**Crystals of two elements: density and volume per atom**

The density and volume per atom shown for these 9 crystals of two elements come from SCAN calculations run in VASP 6.6.1.

```
crystal             density (g/cm³)  volume per atom (Å³)
ScTe (P6_3/mmc)                 5.7                25.353
BeS2 (Cccm)                     1.9                20.794
GeS (rock salt)                 4.4                19.622
Au3As (Cu3Au type)             15.8                17.451
NbRu (CsCl type)               10.2                15.715
RhGe (CsCl type)               10.4                13.997
TiC (zinc blende)               3.8                13.145
Si5C3 (Cmm2)                    3.0                12.232
TiO2 (P4_2/mnm)                 4.2                10.407
```

No clear link between the density and the volume per atom appears in these data. To obtain the density in g/cm³, divide the mean atomic mass in u by the volume per atom in Å³ and multiply by 1.6605. ScTe has the largest volume per atom in the table (25.353 Å³). The smallest belongs to TiO2 (10.407 Å³).